Below are 12 crystals of space group Pm with their formation energies. We computed them with PBEsol, using GPAW 26.7.0. The column with mean atomic mass needs no calculation. The formula fixes it.

```
crystal	mean atomic mass (u)	formation energy (eV/atom)
Zr2Si2GeSnN8	38.7	-0.7512
CoPdPt6Si8	97.5	-0.7009
TiV3Co3PdSi4	49.7	-0.6837
Ni6PdIrSi8	54.7	-0.5928
LaLu2YB16	37.5	-0.5726
Ni3PdPt2Si2	91.1	-0.5058
Sn2Pb2SeS3	103.4	-0.4979
NiPdIr2Ge4	105.0	-0.4054
Fe3Pd5	87.5	-0.0156
Fe3Co3Ni3Pd2Pt	77.4	0.0030
NaScAl4	29.3	0.0074
Al2GaIn	59.6	0.0983
```

In this set, the mean atomic mass does not follow the formation energy in any clear way. Al2GaIn has the highest formation energy, at 0.0983 eV/atom. Zr2Si2GeSnN8 has the lowest formation energy, at -0.7512 eV/atom. The mean formation energy is -0.6469 eV/atom for the 5 crystals that contain silicon and -0.1975 eV/atom for the rest.